### Computed density of states near the Fermi level and mean nearest-neighbour distance of selected sheets that contain sodium

The table below gives the density of states near the Fermi level and mean nearest-neighbour distance of 6 sheets that contain sodium. All values were calculated with PBEsol in VASP 6.6.1.

| crystal | DOS within 0.2 eV of the Fermi level (states/eV per atom) | mean nearest-neighbour distance (Å) |
|---|---|---|
| NaC12 | 0.20 | 1.526 |
| Na3Ga3Te2Se4 | 0.29 | 2.549 |
| NaTa2S4 | 0.35 | 2.509 |
| NaGaTeSe | 1.08 | 2.734 |
| NaGaSe2 | 1.30 | 2.656 |
| NaGaSeS | 1.38 | 2.570 |

The highest density of states near the Fermi level in the table belongs to NaGaSeS, at 1.38 states/eV per atom. The lowest belongs to NaC12, at 0.20 states/eV per atom. As a rule, the mean nearest-neighbour distance is larger where the density of states near the Fermi level is higher, though the rule is not strict. Compare NaGaSeS with NaGaTeSe. The density of states near the Fermi level of NaGaSeS is higher (1.38 states/eV per atom against 1.08 states/eV per atom), while its mean nearest-neighbour distance is smaller (2.570 Å against 2.734 Å), contrary to the tendency.